This page collects the electronic permittivity, static permittivity, lattice parameter c and density of 8 crystals of space group C222, as calculated with PBEsol in VASP 6.6.1.

```
crystal    electronic relative permittivity  static relative permittivity  c (Å)  density (g/cm³)
Hf3TiO8                                 4.7                            19  5.547            7.480
HfSn3O8                                 4.1                            10  5.639            6.631
La4Te2SO3                               7.7                            40  5.970            6.293
GeSn3O8                                 4.2                            11  5.586            5.958
Ge3SnO8                                 4.1                            12  5.380            5.688
HfSi3O8                                 3.6                            14  5.144            5.471
ZrTiGe2O8                               4.8                            14  5.320            4.858
Ti3GeO8                                 6.0                            28  5.292            4.253
```

The static permittivity is highest for La4Te2SO3 and lowest for HfSn3O8, at 40 and 10 respectively. Crystals with a higher static permittivity mostly show a higher electronic permittivity as well, with some exceptions. Comparing HfSi3O8 and GeSn3O8 shows an exception. The static permittivity is higher for HfSi3O8 (14) than for GeSn3O8 (11). The electronic permittivity, however, is lower for HfSi3O8 (3.6) than for GeSn3O8 (4.2). Of the crystals in the table, 3 contain tin. Their mean static permittivity is 11, while that of the others is 23.